### Calculated in-plane Young's modulus, mean nearest-neighbour distance and band gap of single layers

This table covers 12 single layers. For each one it gives the in-plane Young's modulus, mean nearest-neighbour distance and band gap. We calculated these with GFN1-xTB, using tblite.

```
crystal   in-plane Young's modulus (N/m)  mean nearest-neighbour distance (Å)  band gap (eV)
B6PN5                                219                                1.482           2.84
B4P3N                                143                                1.664           1.34
BP                                   125                                1.865           0.85
BAs                                  121                                1.933           0.47
ZrWSe4                                56                                2.582           0.22
Nb3Se2S4                              43                                2.462           0.00
NbMoS4                                66                                2.436           0.00
Nb2SeS3                               45                                2.450           0.00
NbWSeS3                               69                                2.421           0.00
NbWS4                                 72                                2.420           0.00
NbSeS                                 38                                2.473           0.00
Si                                    57                                2.296           0.00
```

B6PN5 has the highest in-plane Young's modulus in the table, at 219 N/m. NbSeS has the lowest in-plane Young's modulus, at 38 N/m. The mean nearest-neighbour distance and the in-plane Young's modulus tend to move in opposite directions. A crystal with a larger mean nearest-neighbour distance usually has a lower in-plane Young's modulus. The trend does not hold for ZrWSe4 and Nb3Se2S4. ZrWSe4 has a mean nearest-neighbour distance of 2.582 Å and Nb3Se2S4 one of 2.462 Å. Still, the in-plane Young's modulus of ZrWSe4 is higher: 56 N/m against 43 N/m. Taking only the 3 crystals that contain phosphorus, the mean in-plane Young's modulus is 162 N/m. Taking all the others, it is 63 N/m.